Crystals that contain silicon, with mean nearest-neighbour distance, shear modulus and Debye temperature

We calculated the mean nearest-neighbour distance, shear modulus and Debye temperature of 9 crystals that contain silicon with optB88-vdW, using CP2K 2026.2. The table collects the results. The mean atomic mass is read off the formula. It is not an output of the calculations.

```json
[
  {"crystal": "ZnSiN2 (P3m1)", "mean nearest-neighbour distance (Å)": 1.7905, "mean atomic mass (u)": 30.37, "shear modulus (GPa)": 89.9, "elastic Debye temperature (K)": 662.8},
  {"crystal": "NiSi2 (fluorite)", "mean nearest-neighbour distance (Å)": 2.3680, "mean atomic mass (u)": 38.29, "shear modulus (GPa)": 44.4, "elastic Debye temperature (K)": 432.4},
  {"crystal": "CoSi2 (fluorite)", "mean nearest-neighbour distance (Å)": 2.3272, "mean atomic mass (u)": 38.37, "shear modulus (GPa)": 59.4, "elastic Debye temperature (K)": 494.4},
  {"crystal": "SiSnC2 (P-4m2)", "mean nearest-neighbour distance (Å)": 1.9995, "mean atomic mass (u)": 42.70, "shear modulus (GPa)": 126.6, "elastic Debye temperature (K)": 674.6},
  {"crystal": "LiInSi (half-Heusler)", "mean nearest-neighbour distance (Å)": 2.7295, "mean atomic mass (u)": 49.95, "shear modulus (GPa)": 39.2, "elastic Debye temperature (K)": 373.9},
  {"crystal": "RuSi (CsCl type)", "mean nearest-neighbour distance (Å)": 2.5558, "mean atomic mass (u)": 64.58, "shear modulus (GPa)": 91.6, "elastic Debye temperature (K)": 472.1},
  {"crystal": "HgSiPN (P3m1)", "mean nearest-neighbour distance (Å)": 2.0013, "mean atomic mass (u)": 68.41, "shear modulus (GPa)": 40.2, "elastic Debye temperature (K)": 319.7},
  {"crystal": "ZrSiTe (P4/nmm)", "mean nearest-neighbour distance (Å)": 2.8079, "mean atomic mass (u)": 82.30, "shear modulus (GPa)": 38.8, "elastic Debye temperature (K)": 295.4},
  {"crystal": "HfSiGe (Fdd2)", "mean nearest-neighbour distance (Å)": 2.6980, "mean atomic mass (u)": 93.07, "shear modulus (GPa)": 83.8, "elastic Debye temperature (K)": 390.1}
]
```

Crystals with a higher shear modulus mostly have a higher Debye temperature too. RuSi and ZnSiN2 go against this. RuSi has the higher shear modulus, 91.6 GPa to 89.9 GPa, while its Debye temperature of 472.1 K is lower than the 662.8 K of ZnSiN2. Same shear modulus within a small margin, 89.9 GPa for ZnSiN2 and 91.6 GPa for RuSi, but a clear gap in Debye temperature: 662.8 K and 472.1 K.